# Maximum atomic spin moment and gap between filled and empty levels in point defects in crystals that contain sulfur

For 7 point defects in crystals that contain sulfur, the maximum atomic spin moment and gap between filled and empty levels given below were obtained from PBE+D3 calculations performed in CP2K 2026.2. Geometries were taken from a prior relaxation with PBE+D3(BJ).

| crystal | crystal structure | defect | max. spin moment of an atom (μB) | gap between filled and empty levels (eV) |
|---|---|---|---|---|
| Al2SeS | R3m | Al interstitial, cell of 29 atoms | 0.13 | 0.000 |
| AlPS4 | P222 | P vacancy (site 1 of 2), cell of 23 atoms | 0.18 | 0.000 |
| Sb2SeSI2 | Pmn2_1 | S-on-Sb antisite (3-fold site), cell of 24 atoms | 0.31 | 0.091 |
| BiSCl | Pnma | Sb-doped, cell of 24 atoms | 0.39 | 0.116 |
| Ga3InSe3S | P3m1 | S-on-Ga antisite (next to 1 Ga and 3 Se), cell of 32 atoms | 0.43 | 0.096 |
| LiH3CS3 | Pna2_1 | H vacancy (site 3 of 3), cell of 63 atoms | 0.47 | 0.641 |
| Sn4SeS7 | Pm | N-doped, cell of 24 atoms | 0.87 | 0.166 |

For the majority of entries, a larger gap between filled and empty levels is accompanied by a larger maximum atomic spin moment. Sb-doped BiSCl and the S-on-Ga antisite in Ga3InSe3S depart from this tendency. Sb-doped BiSCl has the larger gap between filled and empty levels (0.116 eV against 0.096 eV), yet its maximum atomic spin moment (0.39 μB) is smaller than that of the S-on-Ga antisite in Ga3InSe3S (0.43 μB).